Collected here are the Debye temperature and density of 13 crystals of space group Pmn2_1, as obtained from PET-OMAD-S calculations in UPET 0.3.1. No calculation is needed for the mean atomic mass, which is given by the formula.

```
crystal    elastic Debye temperature (K)  mean atomic mass (u)  density (g/cm³)
MgHg2S3                           186.37                    87              5.9
GaInSe2                           201.58                    86              5.9
InHO2                             508.73                    37              6.2
Cd2TeS                            183.20                    96              5.5
MgPb2S3                           215.46                    89              6.2
GaHO2                             717.05                    26              5.4
CdAg2SnS4                         205.11                    72              5.0
YHO2                              540.36                    30              4.5
ZnHgSe2                           190.99                   106              7.0
PdPtSi2                           344.21                    89             10.1
Zn2GaAgS4                         303.06                    55              4.5
InPd2P                            274.82                    90              9.1
AlHO2                            1119.59                    15              3.6
```

With 1119.59 K, AlHO2 shows the highest Debye temperature of the set, whereas Cd2TeS, at 183.20 K, shows the lowest Debye temperature. On the whole, a higher mean atomic mass goes with a lower Debye temperature in this table. Compared with CdAg2SnS4, PdPtSi2 has the higher mean atomic mass (89 u against 72 u). Even so, its Debye temperature is higher: 344.21 K against 205.11 K. Another counterexample is provided by InPd2P and MgHg2S3. With 90 u, InPd2P has a higher mean atomic mass than MgHg2S3, which has 87 u, but the Debye temperature of InPd2P, 274.82 K, is higher than that of MgHg2S3, 186.37 K.